This table contains formation energy and mean nearest-neighbour distance of 12 crystals that contain lead. The values come from MACE-MPA-0 calculations run in MACE 0.3.16. The column for mean atomic mass is computed from the formula alone.

```
crystal	structure	mean atomic mass (u)	formation energy (eV/atom)	mean nearest-neighbour distance (Å)
Ge5Pb2C	P3m1	98.70	0.54	2.434
HfNbPb2O6	Pmm2	78.18	-2.40	2.124
Sc2ZrPbO6	R32	48.43	-2.93	2.075
CaZr2Pb2	P4/nmm	127.39	0.03	3.098
HfTiPb3O7	I4mm	80.00	-2.31	2.152
ZrTaPb2O6	P4/mmm	78.26	-2.39	2.224
GePb2C	P3m1	124.76	0.94	2.442
CeTaPb2O6	R3	83.15	-2.44	2.142
HfNiPb5	P4/mmm	181.88	0.25	2.985
Ge3Pb	P-6m2	106.27	0.16	2.540
La3Pb	Cu3Au type	155.98	-0.39	3.589
GePb3Te2S2	P4/mmm	126.69	-0.31	3.042
```

- The largest mean nearest-neighbour distance in the table belongs to La3Pb (3.589 Å), the smallest to Sc2ZrPbO6 (2.075 Å).
- The data show a tendency for mean nearest-neighbour distance to increase with mean atomic mass: entries with a higher mean atomic mass mostly have a larger mean nearest-neighbour distance.
- The tendency does not hold for CeTaPb2O6 compared with ZrTaPb2O6. With mean atomic mass values of 83.15 u and 78.26 u, their mean nearest-neighbour distances are 2.142 Å and 2.224 Å, so the mean nearest-neighbour distance of CeTaPb2O6 is smaller.